Results for elemental crystals: density and volume per atom

For 9 elemental crystals, density and volume per atom were calculated with LDA using CP2K. The results are given below.

| crystal | structure | density (g/cm³) | volume per atom (Å³) |
|---|---|---|---|
| Bi | P-1 | 8.92 | 38.89 |
| Bi | Cmmm | 9.87 | 35.17 |
| Pb | C2/m | 10.35 | 33.25 |
| Pb | P-1 | 11.86 | 29.02 |
| Sb | R-3m | 7.17 | 28.19 |
| Ge | P6/mmm | 6.78 | 17.80 |
| P | Cmce | 2.92 | 17.64 |
| Ga | P2_1/m | 6.60 | 17.55 |
| Ti | P6/mmm | 5.00 | 15.88 |

Where the volume per atom is larger, the density is usually higher too. The tendency does not hold for Bi (P-1) compared with Pb (P-1). With volume per atom values of 38.89 Å³ and 29.02 Å³, their densities are 8.92 g/cm³ and 11.86 g/cm³, so the density of Bi (P-1) is lower.

Dividing the mean atomic mass (in u) by the volume per atom (in Å³) gives the density in u/Å³. A factor of 1.6605 converts this to g/cm³. The volume per atom of Ge (17.80 Å³) is close to that of P (17.64 Å³), while their densities are 6.78 g/cm³ and 2.92 g/cm³.